This table covers 9 films that contain oxygen. For each crystal it gives the ionisation energy, minimum direct gap and electron affinity. The values come from calculations with WC, run in SIESTA 5.4.2. The structures used here were not relaxed with the same method. Their relaxation had been done with PBEsol.

```
crystal	crystal structure	film	ionisation energy (eV)	minimum direct gap (eV)	electron affinity (eV)
LaY2ScO6(010)	–	8 Å, Sc at the surface	4.744	3.170	1.695
Ag2O(111)	Pn-3m	10.9 Å	5.023	0.406	4.617
Al2Ga2GeO8(001)	C2/m	7.6 Å	6.750	1.220	5.543
Zr3S2O4(001)	–	8 Å, S at the surface	6.586	1.587	5.194
ZnO(100)	P4_2/mnm	11.1 Å	5.541	1.226	4.316
LiSiNO(100)	Pca2_1	7.8 Å	6.061	3.593	2.500
TiO2(001)	Pnma	18.0 Å	6.429	2.764	3.797
La2ScInO6(010)	P2_1/c	8.8 Å	5.631	2.875	2.779
AlInO3(100)	C2/m	18.9 Å	6.728	2.496	4.285
```

Crystals with a larger electron affinity mostly have a smaller minimum direct gap. Al2Ga2GeO8(001) and Ag2O(111) go against this tendency. The electron affinity of Al2Ga2GeO8(001) is larger, at 5.543 eV against 4.617 eV. Yet its minimum direct gap is larger, at 1.220 eV against 0.406 eV. The largest minimum direct gap belongs to LiSiNO(100). The smallest minimum direct gap belongs to Ag2O(111).